Here you find calculated substitution energy and maximum atomic spin moment for 9 point defects in crystals that contain nickel. The method is PBEsol, and the program is VASP 6.6.1.

| crystal | crystal structure | defect | substitution energy (eV) | max. spin moment of an atom (μB) |
|---|---|---|---|---|
| FeNiCu | P3m1 | Pt-doped, cell of 27 atoms | -0.50 | 2.47 |
| Co3Ni3Pt2 | Pmmm | Mn-doped, cell of 32 atoms | -0.36 | 3.29 |
| NiPd | WC type | Au-doped, cell of 36 atoms | -0.08 | 0.79 |
| NbNiSi | half-Heusler | Mn-doped, cell of 24 atoms | -0.05 | 3.71 |
| Fe2Ni | Immm | Zn-doped, cell of 27 atoms | 0.10 | 2.55 |
| Sr2NiTeO6 | I4/m | Ca-doped, cell of 30 atoms | 0.16 | 1.54 |
| Fe2Co3Ni3 | P-4m2 | Mn-doped, cell of 32 atoms | 0.28 | 2.72 |
| CoNiSi2 | Pmmm | Pt-doped, −3.6% biaxial strain in the (100) plane, cell of 32 atoms | 1.03 | 0.27 |
| Fe3Ni | Fm-3m | Ag-doped, cell of 32 atoms | 1.50 | 2.66 |

The maximum atomic spin moment spans from 0.27 μB for Pt-doped CoNiSi2 to 3.71 μB for Mn-doped NbNiSi. Plot substitution energy against maximum atomic spin moment for these crystals. The points show no clear pattern.

Defect energies here refer to the pure elements as the source and sink of atoms. The defects are neutral.